Computed band gap and electron affinity of single layers

The table lists the band gap and electron affinity of 12 single layers. All values were calculated with RPBE in GPAW. Before these calculations, all structures were relaxed with PBE.

| crystal | band gap (eV) | electron affinity (eV) |
|---|---|---|
| InCl | 2.9 | 2.134 |
| InBr | 2.5 | 2.311 |
| InI | 2.3 | 2.371 |
| Al7GaTe2Se2S4 | 1.6 | 3.504 |
| GaP | 1.3 | 3.937 |
| ZrSeS | 0.8 | 5.067 |
| Sb2Se3 | 0.8 | 4.314 |
| Sb2Te3 | 0.7 | 4.220 |
| TaRhS4 | 0.5 | 5.335 |
| ZrSnS4 | 0.4 | 6.159 |
| ZrTiSn2S8 | 0.3 | 6.186 |
| TiSnS4 | 0.2 | 6.208 |

- The band gap ranged from 0.2 eV for TiSnS4 to 2.9 eV for InCl.
- Where the electron affinity was larger, the band gap was mostly smaller.
- Not every pair followed it. ZrSeS had a larger electron affinity than Sb2Te3 (5.067 eV against 4.220 eV), but a band gap of 0.8 eV, which was larger than the 0.7 eV of Sb2Te3.
- The 3 crystals that contain indium averaged 2.6 eV in band gap, while all other crystals averaged 0.7 eV.